The table lists maximum atomic spin moment and maximum gap near the Fermi level for 7 point defects in crystals that contain scandium. I calculated all values with r2SCAN+rVV10 in the unnamed plane-wave code. I relaxed all crystal structures with PBE before these calculations.

| crystal | crystal structure | defect | max. spin moment of an atom (μB) | max. gap near the Fermi level (eV) |
|---|---|---|---|---|
| YSc2In3N6 | Cm | In vacancy (site 2 of 3), cell of 23 atoms | 0.354 | 1.526 |
| Sc4AlInN6 | C2/m | Cd-doped, cell of 24 atoms | 0.186 | 1.341 |
| Sc2Br3F3 | – | Te-doped, sheet, cell of 32 atoms | 0.465 | 1.385 |
| YSc2Al2InN6 | P1 | 5.56% C | 0.405 | 1.697 |
| Sc2GaN3 | P3m1 | Ga vacancy (site 1 of 2), cell of 35 atoms | 0.636 | 0.917 |
| ScBiO3 | R3c | Mn-doped, cell of 30 atoms | 3.280 | 1.473 |
| ScTaO4 | C2/c | Ta vacancy, cell of 23 atoms | 1.022 | 2.466 |

The maximum atomic spin moment and the maximum gap near the Fermi level show no clear connection here.